The table lists the gap between filled and empty levels and maximum atomic spin moment of 11 point defects in crystals that contain silicon, all calculated with r2SCAN+rVV10 in the unnamed plane-wave code.

| crystal | crystal structure | defect | gap between filled and empty levels (eV) | max. spin moment of an atom (μB) |
|---|---|---|---|---|
| SiGe | zinc blende | Na-doped, cell of 54 atoms | 0.000 | 0.2 |
| CdAg2SiS4 | Pmn2_1 | Ga-doped, cell of 32 atoms | 0.000 | 0.2 |
| SiC | P6_3mc | 4.17% Mo | 0.248 | 1.1 |
| Si3N4 | P6_3/m | Mn-doped, cell of 42 atoms | 0.455 | 2.4 |
| ZrSiO4 | I4_1/a | Sb-doped, cell of 48 atoms | 0.460 | 0.2 |
| In2Si2O7 | C2/m | Ag-doped, cell of 33 atoms | 0.701 | 0.8 |
| CdSiP2 | I-42d | Fe-doped, cell of 40 atoms | 0.753 | 3.3 |
| Tl2SiF6 | Fm-3m | F vacancy, cell of 35 atoms | 0.778 | 0.1 |
| HfSiO4 | I4_1/amd | W-doped, cell of 48 atoms | 1.258 | 0.8 |
| TiSi2O6 | C222 | Ta-doped, cell of 36 atoms | 1.522 | 0.3 |
| SiGeO4 | Cmmm | F interstitial, cell of 25 atoms | 2.247 | 0.6 |

Fe-doped CdSiP2 has the largest maximum atomic spin moment in the table, 3.3 μB, and the F vacancy in Tl2SiF6 has the smallest, at 0.1 μB. For these crystals, the gap between filled and empty levels and the maximum atomic spin moment appear unrelated. The gap between filled and empty levels hardly separates Mn-doped Si3N4 from Sb-doped ZrSiO4 (0.455 eV against 0.460 eV). Their maximum atomic spin moments, 2.4 μB and 0.2 μB, differ clearly.